### Results for films that contain sulfur: surface energy, minimum direct gap, ionisation energy and mean nearest-neighbour distance

The table below lists the surface energy, minimum direct gap, ionisation energy and mean nearest-neighbour distance of 9 films that contain sulfur, all calculated with PBE in VASP 6.6.1.

```json
[
  {"crystal": "NaSbSeS(11-20)", "crystal structure": "R3m", "film": "4.1 Å", "surface energy (J/m²)": 0.123, "minimum direct gap (eV)": 2.05, "ionisation energy (eV)": 4.72, "mean nearest-neighbour distance (Å)": 2.56},
  {"crystal": "Pb2SeS(110)", "crystal structure": "P4/mmm", "film": "12.0 Å", "surface energy (J/m²)": 0.161, "minimum direct gap (eV)": 1.14, "ionisation energy (eV)": 4.47, "mean nearest-neighbour distance (Å)": 2.81},
  {"crystal": "Cd4HgS5(100)", "crystal structure": "I-4m2", "film": "4.2 Å", "surface energy (J/m²)": 0.244, "minimum direct gap (eV)": 1.80, "ionisation energy (eV)": 5.88, "mean nearest-neighbour distance (Å)": 2.49},
  {"crystal": "Zn4CdTeS4(010)", "crystal structure": "R3m", "film": "6.0 Å", "surface energy (J/m²)": 0.279, "minimum direct gap (eV)": 1.87, "ionisation energy (eV)": 5.65, "mean nearest-neighbour distance (Å)": 2.36},
  {"crystal": "HfReTe2S2(110)", "crystal structure": "Imm2", "film": "10.5 Å", "surface energy (J/m²)": 0.326, "minimum direct gap (eV)": 0.18, "ionisation energy (eV)": 4.60, "mean nearest-neighbour distance (Å)": 2.52},
  {"crystal": "Zn3Cd2S5(11-20)", "crystal structure": "R3m", "film": "6.0 Å", "surface energy (J/m²)": 0.348, "minimum direct gap (eV)": 2.17, "ionisation energy (eV)": 6.09, "mean nearest-neighbour distance (Å)": 2.36},
  {"crystal": "MgHgS2(11-20)", "crystal structure": "R3m", "film": "6.2 Å", "surface energy (J/m²)": 0.373, "minimum direct gap (eV)": 1.82, "ionisation energy (eV)": 5.87, "mean nearest-neighbour distance (Å)": 2.43},
  {"crystal": "Zn3Be3Se2S4(010)", "crystal structure": "Cm", "film": "16.8 Å", "surface energy (J/m²)": 0.389, "minimum direct gap (eV)": 2.88, "ionisation energy (eV)": 6.06, "mean nearest-neighbour distance (Å)": 2.17},
  {"crystal": "Zn3SO2(100)", "crystal structure": "Imm2", "film": "5.2 Å", "surface energy (J/m²)": 0.573, "minimum direct gap (eV)": 1.94, "ionisation energy (eV)": 5.99, "mean nearest-neighbour distance (Å)": 1.99}
]
```

The largest minimum direct gap in the table belongs to Zn3Be3Se2S4(010) (2.88 eV), the smallest minimum direct gap to HfReTe2S2(110) (0.18 eV). On the whole, the ionisation energy and the minimum direct gap go up together: a higher ionisation energy tends to come with a larger minimum direct gap.

Cd4HgS5(100) and NaSbSeS(11-20) do not follow this. The ionisation energy of Cd4HgS5(100) is higher (5.88 eV versus 4.72 eV), but its minimum direct gap of 1.80 eV is smaller than the 2.05 eV of NaSbSeS(11-20). Looking at the 4 crystals that contain zinc, their minimum direct gap averages 2.21 eV. The other crystals average 1.40 eV.